## Computed shear modulus and longitudinal speed of sound of crystals that contain germanium

Here 15 crystals that contain germanium are listed with shear modulus and longitudinal speed of sound. These values were calculated in the unnamed code with PBEsol. The mean atomic mass is taken from the formula, not from the calculations.

| crystal | shear modulus (GPa) | longitudinal speed of sound (km/s) | mean atomic mass (u) |
|---|---|---|---|
| Sc2GeO5 (C2/c) | 63 | 7.6 | 30.32 |
| TiNbSi3Ge (C2) | 125 | 7.6 | 49.61 |
| W2Si3Ge (P4mm) | 185 | 6.7 | 87.43 |
| TiRuGe (P-62m) | 83 | 6.1 | 73.86 |
| FeCoRuGe (R-3m) | 60 | 5.6 | 72.12 |
| WSiGe (F222) | 102 | 5.6 | 94.85 |
| Zr3Mn3Ir3SiGe2 (Imm2) | 80 | 5.4 | 99.04 |
| NiGe (NiAs type) | 53 | 5.3 | 65.66 |
| Ti2Pt2SiGe (R3m) | 69 | 5.3 | 97.77 |
| ZnCu2GeSe4 (I-42m) | 29 | 4.4 | 72.62 |
| Ga4GeSb2Se (I-42m) | 31 | 4.2 | 84.25 |
| Ge2SnPbSe4 (P4/mmm) | 37 | 4.0 | 98.38 |
| Ge4TeSe3 (R3m) | 31 | 3.9 | 81.88 |
| Zn2Ge (antifluorite) | 15 | 3.8 | 67.80 |
| Ag2HgGeSe4 (I-42m) | 15 | 3.4 | 100.61 |

Crystals with a higher shear modulus mostly have a higher longitudinal speed of sound as well. The rule has exceptions. Compare WSiGe with Sc2GeO5. The shear modulus of WSiGe is higher: 102 GPa against 63 GPa. The longitudinal speed of sound of WSiGe is lower: 5.6 km/s against 7.6 km/s. Averaged over the 5 crystals that contain selenium, the longitudinal speed of sound is 4.0 km/s. Averaged over the others, it is 5.9 km/s.

Calculations of this kind do not show whether all of these crystals can be made. Some of them exist only on paper.